Table 1 gives calculated values of linear thermal expansion coefficient at 300 K, longitudinal speed of sound, lattice parameter a and elastic constant C44 for 8 crystals with the half-Heusler structure. The calculations used PET-OMAD-S and were run in UPET 0.3.1.

```json
[
  {"crystal": "LiInSn", "linear thermal expansion at 300 K (×10⁻⁶/K)": 20.88, "longitudinal speed of sound (km/s)": 3.39, "a (Å)": 6.679, "C44 (GPa)": 22.6},
  {"crystal": "MgPdBi", "linear thermal expansion at 300 K (×10⁻⁶/K)": 17.12, "longitudinal speed of sound (km/s)": 3.55, "a (Å)": 6.417, "C44 (GPa)": 25.8},
  {"crystal": "MgCuBi", "linear thermal expansion at 300 K (×10⁻⁶/K)": 21.49, "longitudinal speed of sound (km/s)": 3.57, "a (Å)": 6.333, "C44 (GPa)": 33.5},
  {"crystal": "TiPtSn", "linear thermal expansion at 300 K (×10⁻⁶/K)": 7.69, "longitudinal speed of sound (km/s)": 4.58, "a (Å)": 6.153, "C44 (GPa)": 62.7},
  {"crystal": "TiNiSn", "linear thermal expansion at 300 K (×10⁻⁶/K)": 9.06, "longitudinal speed of sound (km/s)": 5.41, "a (Å)": 5.870, "C44 (GPa)": 62.9},
  {"crystal": "RuMoSi", "linear thermal expansion at 300 K (×10⁻⁶/K)": 6.51, "longitudinal speed of sound (km/s)": 6.43, "a (Å)": 5.751, "C44 (GPa)": 90.3},
  {"crystal": "TiNiGe", "linear thermal expansion at 300 K (×10⁻⁶/K)": 8.69, "longitudinal speed of sound (km/s)": 6.17, "a (Å)": 5.594, "C44 (GPa)": 87.6},
  {"crystal": "TiNiSi", "linear thermal expansion at 300 K (×10⁻⁶/K)": 7.50, "longitudinal speed of sound (km/s)": 7.29, "a (Å)": 5.522, "C44 (GPa)": 98.8}
]
```

At 7.29 km/s, the longitudinal speed of sound of TiNiSi is the highest in the set. At 3.39 km/s, that of LiInSn is the lowest. Every crystal occupies the same place in the ranking by longitudinal speed of sound as in the ranking by elastic constant C44. The 3 crystals that contain nickel have a mean longitudinal speed of sound of 6.29 km/s. The remaining crystals average 4.30 km/s. A single element is replaced by the next one down its group in the series TiNiSi 7.29 km/s, TiNiGe 6.17 km/s, TiNiSn 5.41 km/s. Each replacement lowers the longitudinal speed of sound.